### Calculated band gap and formation energy for crystals that contain cadmium

For 8 crystals that contain cadmium, the band gap and formation energy were calculated with PBEsol. The calculations were done in VASP. The table shows the results.

| crystal | structure | band gap (eV) | formation energy (eV/atom) |
|---|---|---|---|
| RbKCd2F6 | P4/mmm | 3.0 | -2.4171 |
| Mg2CdO3 | P6_3mc | 1.1 | -2.1092 |
| Zn2Cd2TeSeS2 | Fmm2 | 0.7 | -0.5661 |
| Zn4Cd3SnO8 | Cm | 0.7 | -1.2538 |
| Mg2CdSnO4 | P4/mmm | 0.0 | -1.6874 |
| CdSn2TeSe2 | Imm2 | 0.0 | -0.3747 |
| Cd2Ge2Sb3P | C2 | 0.0 | 0.0409 |
| ThCd2 | P6/mmm | 0.0 | -0.2011 |

The table spans values of the formation energy from -2.4171 eV/atom to 0.0409 eV/atom. The top value is found for Cd2Ge2Sb3P. The bottom value is found for RbKCd2F6. Most crystals with a larger band gap show a lower formation energy. This does not have to hold for every pair. One exception can be seen when Zn2Cd2TeSeS2 is compared with Mg2CdSnO4. Zn2Cd2TeSeS2 has the larger band gap, 0.7 eV against 0.0 eV. But its formation energy is higher, -0.5661 eV/atom against -1.6874 eV/atom. The mean formation energy differs between two groups. It is -1.6835 eV/atom for the 3 crystals that contain oxygen. It is -0.7036 eV/atom for the others.